### Density of states near the Fermi level and maximum zone-centre phonon frequency without LO shift of crystals of space group Pmmm

Let us work through a set of 9 crystals of space group Pmmm. Their density of states near the Fermi level and maximum zone-centre phonon frequency without LO shift were calculated with CP2K at the LDA level and are listed below. Unlike the other columns, the mean atomic mass was not calculated with the method above but worked out from the formula.

| crystal | DOS within 0.2 eV of the Fermi level (states/eV per atom) | mean atomic mass (u) | max. phonon at Γ, no LO shift (cm⁻¹) |
|---|---|---|---|
| ZrAlB4 | 0.15 | 26.91 | 959.11 |
| Ti3MoSi4 | 0.59 | 43.99 | 413.73 |
| Ti2SiGe | 0.57 | 49.11 | 377.40 |
| AlGaCu | 0.31 | 53.42 | 339.36 |
| CsKCa2P2 | 0.31 | 52.35 | 268.23 |
| GaCdCu | 0.31 | 81.89 | 246.65 |
| CsKCa2As2 | 0.32 | 67.00 | 214.64 |
| CsKCa2Sb2 | 0.30 | 82.61 | 192.20 |
| Sn3Sb | 0.53 | 119.47 | 127.59 |

The highest density of states near the Fermi level in the table belongs to Ti3MoSi4 (0.59 states/eV per atom). The lowest belongs to ZrAlB4 (0.15 states/eV per atom). Comparing density of states near the Fermi level with mean atomic mass, we find no clear relation between the two in this table. In the sequence CsKCa2P2 0.31 states/eV per atom, CsKCa2As2 0.32 states/eV per atom, CsKCa2Sb2 0.30 states/eV per atom, only one element is replaced by the next one down its group, but the density of states near the Fermi level changes direction along the way.